Table of density and mean nearest-neighbour distance for crystals that contain nitrogen

The table lists the density and mean nearest-neighbour distance of 15 crystals that contain nitrogen, calculated with TM in VASP 6.6.1. The mean atomic mass is not a calculated result but follows directly from the chemical formula.

| crystal | mean atomic mass (u) | density (g/cm³) | mean nearest-neighbour distance (Å) |
|---|---|---|---|
| TaN (WC type) | 97 | 15.02 | 2.227 |
| HfN (rock salt) | 96 | 13.97 | 2.253 |
| LuTaN2 (P6_3/mmc) | 96 | 13.82 | 2.246 |
| Ta5Nb3N8 (Amm2) | 81 | 12.68 | 2.202 |
| TaMoN2 (Pmma) | 76 | 12.25 | 2.184 |
| TaNbN2 (Pmma) | 75 | 11.82 | 2.204 |
| TaMo2N3 (R32) | 69 | 11.11 | 2.191 |
| InN (rock salt) | 64 | 8.46 | 2.329 |
| TaV2N3 (R32) | 54 | 9.59 | 2.105 |
| ZrTiNbN3 (Imm2) | 46 | 7.04 | 2.171 |
| GaN (wurtzite) | 42 | 6.07 | 1.952 |
| VN (WC type) | 32 | 6.30 | 2.059 |
| ScAl2N3 (Immm) | 23 | 4.14 | 2.041 |
| ScAl5N6 (P3m1) | 22 | 3.31 | 1.907 |
| AlB2N3 (Imm2) | 15 | 3.46 | 1.615 |

Among the crystals listed, InN has the largest mean nearest-neighbour distance, at 2.329 Å, and AlB2N3 the smallest mean nearest-neighbour distance, at 1.615 Å. Crystals with a larger mean nearest-neighbour distance generally have a higher mean atomic mass as well. Take InN and Ta5Nb3N8. The mean nearest-neighbour distance of InN is larger, 2.329 Å against 2.202 Å, but its mean atomic mass, 64 u, is lower than that of Ta5Nb3N8, 81 u.